Here are 16 crystals of two elements with their transverse speed of sound, mean nearest-neighbour distance and shear modulus. These values come from LDA calculations run in GPAW 26.7.0. The mean atomic mass is listed for reference. It is fixed by the composition, not computed.

| crystal | transverse speed of sound (km/s) | mean nearest-neighbour distance (Å) | shear modulus (GPa) | mean atomic mass (u) |
|---|---|---|---|---|
| MgO (rock salt) | 6.1 | 2.0814 | 136 | 20 |
| GaN (rock salt) | 5.0 | 2.1043 | 183 | 42 |
| TiB (rock salt) | 4.4 | 2.2283 | 87 | 29 |
| Si3Ge (R-3m) | 4.3 | 2.3550 | 60 | 39 |
| Co2P (antifluorite) | 4.0 | 2.1949 | 124 | 50 |
| RuSi (CsCl type) | 3.7 | 2.5091 | 121 | 65 |
| GaP (zinc blende) | 3.6 | 2.3535 | 53 | 50 |
| GaP (wurtzite) | 3.5 | 2.3508 | 52 | 50 |
| RuGe (P2_13) | 2.9 | 2.4295 | 91 | 87 |
| HfRu (CsCl type) | 2.7 | 2.7554 | 105 | 140 |
| ZnO (wurtzite) | 2.7 | 1.9376 | 44 | 41 |
| LaZn (CsCl type) | 2.0 | 3.1560 | 27 | 102 |
| BaIn3 (Cu3Au type) | 1.9 | 3.4231 | 25 | 120 |
| InAg3 (Cu3Au type) | 1.7 | 2.8884 | 30 | 110 |
| CdO (wurtzite) | 1.5 | 2.1517 | 15 | 64 |
| AgCl (zinc blende) | 0.5 | 2.5024 | 1 | 72 |

Of all the entries, AgCl has the lowest transverse speed of sound (0.5 km/s), while MgO has the highest (6.1 km/s). There is a general tendency for the shear modulus to be higher when the transverse speed of sound is higher, but it is a tendency, not a strict rule. For GaP (zinc blende) and HfRu, the transverse speed of sound is 3.6 km/s and 2.7 km/s, and the shear modulus is 53 GPa and 105 GPa. Here the crystal with the higher transverse speed of sound has the lower shear modulus, against the tendency.